# Computed surface energy and mean nearest-neighbour distance for a set of films that contain titanium

The table lists the surface energy and mean nearest-neighbour distance of 10 films that contain titanium. All values were calculated with MACE-MPA-0 in MACE 0.3.16.

| crystal | crystal structure | film | surface energy (J/m²) | mean nearest-neighbour distance (Å) |
|---|---|---|---|---|
| TiVO4(100) | Cmmm | 13.0 Å | 0.239 | 1.870 |
| TiTaSi2(010) | Immm | 9.1 Å | 1.254 | 2.593 |
| Ti2CoCuSb2(11-20) | R3m | 6.3 Å | 1.280 | 2.507 |
| TiCu(11-20) | WC type | 4.0 Å | 1.465 | 2.577 |
| TiTaAl2(110) | Pmmm | 9.3 Å | 1.741 | 2.754 |
| TiSi2(001) | Cmcm | 5.3 Å | 1.845 | 2.462 |
| Ti2AlMo(110) | Heusler | 4.4 Å | 1.848 | 2.607 |
| TiNiSi(100) | P4/nmm | 5.4 Å | 2.320 | 2.384 |
| ZrTiN2(11-20) | R-3m | 7.8 Å | 2.384 | 2.105 |
| TiW(100) | Cmmm | 4.7 Å | 2.625 | 2.686 |

No systematic trend links the surface energy to the mean nearest-neighbour distance in this set. Of the crystals listed, TiW(100) has the highest surface energy, at 2.625 J/m². The lowest surface energy belongs to TiVO4(100), at 0.239 J/m².